This table covers lattice parameter c and volume per atom for 6 crystals of space group R3 that contain oxygen. The numbers come from calculations. They were run in GPAW with PW91.

| crystal | c (Å) | volume per atom (Å³) |
|---|---|---|
| ScGaIn2O6 | 14.3368 | 11.97 |
| Li2ZrWO6 | 13.9983 | 11.04 |
| ScGa3O6 | 13.8612 | 10.61 |
| ScIn3O6 | 14.6533 | 12.81 |
| KNaTa2O6 | 17.0108 | 14.53 |
| ScAl2InO6 | 13.4471 | 10.28 |

Here the lattice parameter c follows the volume per atom without exception. The ranking is identical for both. The top value of the lattice parameter c belongs to KNaTa2O6: 17.0108 Å. The bottom value belongs to ScAl2InO6: 13.4471 Å.

With PW91, calculated volumes are usually slightly above measured ones. The densities are therefore slightly too low.